### Calculated density of states near the Fermi level, mean nearest-neighbour distance and work function of films with (111) faces that contain silver

We start from a table of 10 films with (111) faces that contain silver. For each one it gives the density of states near the Fermi level, mean nearest-neighbour distance and work function, as calculated with PBE in VASP.

| crystal | crystal structure | film | DOS within 0.2 eV of the Fermi level (states/eV per atom) | mean nearest-neighbour distance (Å) | work function (eV) |
|---|---|---|---|---|---|
| In2Cd3Ag3(111) | – | 10 Å, Cd at the surface | 0.266 | 2.9861 | 3.92 |
| Mg2AgAu(111) | – | 7 Å, Mg at the surface | 0.399 | 2.9205 | 3.99 |
| Ag3Au(111) | – | 7 Å, Ag at the surface | 0.496 | 2.9201 | 4.68 |
| Ag(111) | fcc | 14.4 Å | 0.292 | 2.9165 | 4.43 |
| Li3In2Ag3(111) | – | 10 Å, Li at the surface | 0.585 | 2.8596 | 3.63 |
| AlAg(111) | – | 10 Å, Al at the surface | 0.399 | 2.8477 | 4.23 |
| TaAg3(111) | Cu3Au type | 9.6 Å | 1.559 | 2.7670 | 4.36 |
| Nb2Zn3Ag3(111) | – | 9 Å, Ag at the surface | 0.821 | 2.7209 | 4.48 |
| Ni3Ag2(111) | – | 10 Å, Ag at the surface | 1.196 | 2.4782 | 4.79 |
| Co3Ag(111) | Cu3Au type | 4.3 Å | 0.898 | 2.4150 | 4.83 |

- If we order the crystals by mean nearest-neighbour distance, the work function mostly falls along the list.
- Check Ag3Au(111) and AlAg(111) for yourself. Ag3Au(111) has the larger mean nearest-neighbour distance (2.9201 Å, against 2.8477 Å for AlAg(111)), yet its work function (4.68 eV) is larger than that of AlAg(111) (4.23 eV).
- The work function ranges from 3.63 eV for Li3In2Ag3(111) up to 4.83 eV for Co3Ag(111).